Unnamed-code calculations with PBE give the density, band gap and mean nearest-neighbour distance listed here for 16 crystals that contain oxygen. Mean atomic masses come from the formulas, not from the calculations.

```
crystal             density (g/cm³)  mean atomic mass (u)  band gap (eV)  mean nearest-neighbour distance (Å)
NaCNO (R3m)                     1.8                    16          4.435                                1.521
Mg4Ti2SiGeO12 (R3)              4.0                    24          3.276                                1.895
Ti2SiO6 (C2)                    2.3                    24          3.599                                1.715
Mg3CdCu4O8 (Amm2)               5.0                    35          0.000                                1.997
Y4TiNi3O12 (P-1)                5.8                    39          0.000                                2.024
CuO (wurtzite)                  5.7                    40          0.000                                1.929
Sr2NiTeO6 (P4/mcc)              5.9                    46          0.000                                2.110
Sr2NiTeO6 (I4/m)                5.9                    46          0.427                                2.097
GaInO3 (R-3c)                   6.9                    47          1.238                                2.023
HfTiO4 (R-3m)                   7.9                    48          1.495                                2.112
BaLaCu2O6 (P4/mmm)              6.8                    50          0.000                                2.118
Cu3AgO2 (R-3m)                  6.2                    55          0.690                                1.919
SrZrSnPbO6 (I-4)                7.1                    60          3.302                                2.198
HfSnO4 (I4_1/amd)               7.5                    60          2.446                                1.984
LuTaO4 (Pnc2)                   9.1                    70          3.802                                1.969
YCd4BiO4 (P4/mmm)               7.1                    81          0.000                                2.347
```

Density ranges from 1.8 g/cm³ for NaCNO to 9.1 g/cm³ for LuTaO4. Where the density is higher, the mean atomic mass is usually higher too. The trend fails for HfTiO4 against SrZrSnPbO6. Density: 7.9 g/cm³ and 7.1 g/cm³. Mean atomic mass: 48 u and 60 u. So HfTiO4 has the higher density, yet its mean atomic mass is lower. More room per atom explains why SrZrSnPbO6 is less dense than HfTiO4 even with heavier atoms: the volume per atom is 14.058 Å³ for SrZrSnPbO6 and 10.233 Å³ for HfTiO4.